Take 8 crystals of the CsCl type. Their product of resistivity and mean free path and Drude plasma energy, as listed below, were obtained from r2SCAN calculations in VASP. The geometries were fixed in advance. They had been relaxed with PBEsol. The mean atomic mass needs no calculation of this kind. You can read it off the formula.

| crystal | resistivity × mean free path (×10⁻¹⁶ Ω m²) | mean atomic mass (u) | Drude plasma energy (eV) |
|---|---|---|---|
| NbV | 3.6 | 71.92 | 8.56 |
| TaV | 3.9 | 115.95 | 8.39 |
| TaW | 6.1 | 182.39 | 8.24 |
| TaMo | 6.8 | 138.45 | 8.19 |
| ZnAu | 8.2 | 131.18 | 9.73 |
| YZn | 10.8 | 77.14 | 4.56 |
| CaLi | 11.0 | 23.51 | 5.74 |
| AlRh | 17.5 | 64.95 | 4.96 |

Now compare the product of resistivity and mean free path with the Drude plasma energy. Crystals whose product of resistivity and mean free path is larger mostly have a lower Drude plasma energy. This is a tendency, not a strict rule. Compare ZnAu with TaV. The product of resistivity and mean free path is 8.2 ×10⁻¹⁶ Ω m² for ZnAu and 3.9 ×10⁻¹⁶ Ω m² for TaV. The Drude plasma energy is 9.73 eV for ZnAu and 8.39 eV for TaV. So here the trend breaks, since the Drude plasma energy of ZnAu is higher. In the table, ZnAu has the highest Drude plasma energy. That value is 9.73 eV. At the other end sits YZn, with 4.56 eV.